# Refractive index and band gap of crystals that contain nitrogen

The table gives calculated refractive index and band gap for 10 crystals that contain nitrogen. The calculations were done in Quantum ESPRESSO at the PBEsol level.

| crystal | structure | long-wavelength refractive index | band gap (eV) |
|---|---|---|---|
| BeSiN2 | Pna2_1 | 2.14 | 4.951 |
| Al6GaBN8 | Pm | 2.20 | 3.722 |
| BaSrC4S4N4 | C2 | 1.87 | 3.671 |
| MgSiN2 | I-42d | 2.13 | 3.380 |
| ZnBe2N2 | P-3m1 | 2.46 | 3.304 |
| ScAl2GaN4 | I-4 | 2.39 | 3.065 |
| Al2Ga3InN6 | P31m | 2.39 | 2.100 |
| Li2SnN2 | P-3m1 | 2.50 | 2.052 |
| BaSrHN | Cm | 2.66 | 1.820 |
| ZnGeN2 | I-42d | 2.48 | 1.606 |

In general, the refractive index goes down as the band gap goes up, although not in every case. BeSiN2 and BaSrC4S4N4 depart from this pattern. The band gap is larger for BeSiN2 (4.951 eV) than for BaSrC4S4N4 (3.671 eV), yet the refractive index of BeSiN2, at 2.14, is higher than the 1.87 found for BaSrC4S4N4. Al6GaBN8 compared with MgSiN2 does not follow the tendency either. With 3.722 eV against 3.380 eV, Al6GaBN8 has the larger band gap, yet Al6GaBN8 has a refractive index of 2.20, which is higher than the 2.13 we got for MgSiN2. Of all the crystals in the table, BaSrHN has the highest refractive index (2.66) and BaSrC4S4N4 the lowest (1.87).